Calculated with PBEsol in VASP 6.6.1, the defect formation energy and density of states near the Fermi level of 7 nitrogen interstitials in crystals that contain phosphorus are collected in the table below.

\begin{tabular}{lrrrr}
\hline
crystal & crystal structure & defect & defect formation energy (eV) & DOS within 0.4 eV of the Fermi level (states/eV per atom) \\
\hline
Al3Ga3PN5 & P3m1 & N interstitial, cell of 37 atoms & -0.8 & 0.08 \\
LiYAgP2 & Pmmm & N interstitial, cell of 31 atoms & 0.9 & 0.33 \\
In2PN & P3m1 & N interstitial, cell of 37 atoms & 2.0 & 0.23 \\
Ga2PN & P3m1 & N interstitial, cell of 37 atoms & 1.9 & 0.15 \\
AlIn3PN3 & P3m1 & N interstitial, cell of 33 atoms & 0.7 & 0.12 \\
Al4Ga2PN5 & P3m1 & N interstitial, cell of 37 atoms & -0.8 & 0.08 \\
FeP & Pnma & N interstitial, cell of 33 atoms & 2.6 & 0.46 \\
\hline
\end{tabular}

As a general tendency, a higher density of states near the Fermi level goes with a higher defect formation energy in this table. Against the tendency, the N interstitial in LiYAgP2 shows a higher density of states near the Fermi level than the N interstitial in In2PN (0.33 states/eV per atom vs. 0.23 states/eV per atom), while its defect formation energy is lower (0.9 eV vs. 2.0 eV). Averaged over the 3 crystals that contain aluminium, the density of states near the Fermi level is 0.09 states/eV per atom, against 0.29 states/eV per atom for the rest.